The table below lists the maximum atomic spin moment and mean nearest-neighbour distance of 11 single layers that contain selenium, calculated with PBEsol in VASP.

```
crystal	max. spin moment of an atom (μB)	mean nearest-neighbour distance (Å)
VAlTe2Se2	0.7	2.5429
CrAsSe4	2.4	2.4698
IrMoSe4	0.8	2.5178
VTeSe	0.8	2.5223
HfVTe2Se2	1.4	2.6014
MnBi2Se4	4.2	2.7674
Mn2AsPSe6	3.6	2.3808
V2TeSe2	1.9	2.5170
VSbTe3Se	1.1	2.6400
NbCoSe4	0.3	2.4390
MnPSe3	4.0	2.3019
```

The crystals MnBi2Se4 and NbCoSe4 mark the two ends of the range in maximum atomic spin moment, with 4.2 μB and 0.3 μB, respectively. Within this set, the maximum atomic spin moment shows no evident dependence on the mean nearest-neighbour distance. Taken as a group, the 3 crystals that contain manganese have a mean maximum atomic spin moment of 3.9 μB, against 1.2 μB for the rest of the table.